Films that contain zirconium: surface energy and electron affinity

The table below collects the surface energy and electron affinity of 18 films that contain zirconium, all of them calculated with PBEsol in GPAW 26.7.0.

| crystal | crystal structure | film | surface energy (J/m²) | electron affinity (eV) |
|---|---|---|---|---|
| ZrHfSe4(100) | I-4m2 | 7.9 Å | 0.40 | 5.1 |
| ZrSe2(100) | Pca2_1 | 6.7 Å | 0.85 | 3.4 |
| SrZrPI(11-20) | R3m | 8.1 Å | 0.70 | 2.3 |
| SrZrO3(100) | Pnma | 11.6 Å | 1.25 | 2.3 |
| CaSc2ZrO6(010) | P2_1/c | 7.7 Å | 0.90 | 2.5 |
| ZrGeO4(100) | I-4m2 | 7.6 Å | 0.91 | 3.9 |
| ZrCu2WO6(11-20) | R-3 | 7.8 Å | 1.02 | 4.7 |
| ZrHfO4(010) | Pc | 15.7 Å | 1.54 | 3.6 |
| BaZrS3(001) | Pnma | 3.5 Å | 0.90 | 4.1 |
| ZrSiC2(11-20) | P6_3mc | 5.0 Å | 1.78 | 3.7 |
| SrZrBi2(11-20) | R-3m | 4.3 Å | 0.63 | 3.5 |
| ZrPtGe(110) | half-Heusler | 4.3 Å | 1.96 | 4.0 |
| ZrZnO3(11-20) | R3c | 5.3 Å | 1.30 | 3.7 |
| ZrO2(100) | Pca2_1 | 7.9 Å | 1.37 | 3.8 |
| ZrSnS4(110) | Imma | 5.1 Å | 0.42 | 4.9 |
| ZrSiO4(001) | I4_1/a | 7.8 Å | 1.09 | 3.3 |
| ZrNF(110) | half-Heusler | 5.5 Å | 1.23 | 2.4 |
| ZrS2(010) | P2_1/c | 6.3 Å | 1.06 | 3.6 |

As far as this set of crystals is concerned, the surface energy gives no clear indication of the electron affinity. A similar surface energy does not imply a similar electron affinity, as CaSc2ZrO6(010) and ZrGeO4(100) show: their surface energies of 0.90 J/m² and 0.91 J/m² nearly coincide, while their electron affinities are 2.5 eV and 3.9 eV.